The table lists the volume per atom and density of 6 crystals of space group I4/mmm, all calculated with PBE in SIESTA.

| crystal | volume per atom (Å³) | density (g/cm³) |
|---|---|---|
| LaNi2Sn2 | 21.342 | 7.683 |
| LaPd2Si2 | 18.660 | 7.260 |
| LaNi2P2 | 15.689 | 6.736 |
| MgPd3 | 15.651 | 9.113 |
| TiBe12 | 8.464 | 2.354 |
| Zr2Ti3N5 | 10.804 | 6.088 |

Of all entries, LaNi2Sn2 shows the largest volume per atom and TiBe12 the smallest, with 21.342 Å³ and 8.464 Å³ respectively. Crystals with a higher density mostly have a larger volume per atom as well. Compare MgPd3 and LaPd2Si2. Although the density of MgPd3 is higher (9.113 g/cm³ against 7.260 g/cm³), its volume per atom (15.651 Å³) is smaller than the 18.660 Å³ of LaPd2Si2. Dividing the mean atomic mass (in u) by the volume per atom (in Å³) and multiplying by 1.6605 gives the density in g/cm³. On average, the volume per atom is 18.564 Å³ for the 3 crystals that contain lanthanum and 11.640 Å³ for the rest.